Table of Young's modulus, bulk modulus and formation energy for crystals that contain niobium

This table contains 11 crystals that contain niobium together with their Young's modulus, bulk modulus and formation energy, each calculated with MACE-MPA-0 as implemented in MACE.

```
crystal           Young's modulus (GPa)  bulk modulus (GPa)  formation energy (eV/atom)
Zr3Nb2O10 (C2/m)                 229.69              249.87                      -3.041
ZrNb2Re (P2/m)                   174.05              206.63                      -0.068
Ta3Nb4C7 (C2/m)                  495.07              353.37                      -0.589
Nb4VAlN6 (P3m1)                  258.68              277.92                      -0.963
TiNbMo2N4 (Cm)                   231.78              286.14                      -0.804
ZrNb2MoN4 (P2/m)                 354.82              332.65                      -0.893
SrNb3C6 (R3m)                    144.03              157.77                       0.086
TiNbCr2N2 (P4mm)                 327.71              247.23                      -0.960
Nb3PtSi4 (Pm)                    104.45              171.07                      -0.438
NbReW (Cmme)                     343.50              344.81                      -0.070
ZrNbNO3 (P2_1)                   213.37              176.22                      -2.593
```

SrNb3C6 has the highest formation energy of all entries, 0.086 eV/atom, while Zr3Nb2O10 has the lowest formation energy, -3.041 eV/atom. Sorting the crystals by formation energy does not produce any clear ordering in Young's modulus. The mean formation energy is -1.649 eV/atom over the 4 entries that contain zirconium and -0.534 eV/atom over all other entries.

The calculations give no information on the synthesizability of all of these crystals. Several exist only as computed structures.